Computed values for films with (010) faces: electron affinity, ionisation energy and band gap

Calculations with PBE+D3 in SIESTA 5.4.2 give the electron affinity, ionisation energy and band gap for each of the 8 films with (010) faces in the table. These calculations use structures that had already been relaxed with PBEsol.

<table>
<tr><th>crystal</th><th>crystal structure</th><th>film</th><th>electron affinity (eV)</th><th>ionisation energy (eV)</th><th>band gap (eV)</th></tr>
<tr><td>Ga2InSb2P(010)</td><td>Imm2</td><td>8.6 Å</td><td>4.10</td><td>4.3</td><td>0.2</td></tr>
<tr><td>Al2GaInSb4(010)</td><td>Cm</td><td>8.8 Å</td><td>3.82</td><td>4.6</td><td>0.7</td></tr>
<tr><td>GaIn2As2P(010)</td><td>Imm2</td><td>4.2 Å</td><td>3.74</td><td>4.8</td><td>1.1</td></tr>
<tr><td>Li2ZnGeO4(010)</td><td>C2/m</td><td>4.4 Å</td><td>3.64</td><td>5.3</td><td>1.6</td></tr>
<tr><td>Na2Ag3Cl5(010)</td><td>C2/m</td><td>5.9 Å</td><td>2.95</td><td>5.1</td><td>2.2</td></tr>
<tr><td>MgGeN2(010)</td><td>Pna2_1</td><td>10.0 Å</td><td>3.07</td><td>5.3</td><td>2.2</td></tr>
<tr><td>Mg4CdO5(010)</td><td>Immm</td><td>8.7 Å</td><td>2.49</td><td>4.8</td><td>2.3</td></tr>
<tr><td>LaBO3(010)</td><td>Pnma</td><td>10.2 Å</td><td>2.33</td><td>6.2</td><td>3.9</td></tr>
</table>

On the whole, the band gap and the electron affinity move in opposite directions: where the band gap is larger, the electron affinity is mostly smaller. If we take only the 3 crystals that contain indium, the mean electron affinity is 3.89 eV. The crystals outside this group give a mean of 2.90 eV. The electron affinity ranges from 2.33 eV for LaBO3(010) to 4.10 eV for Ga2InSb2P(010).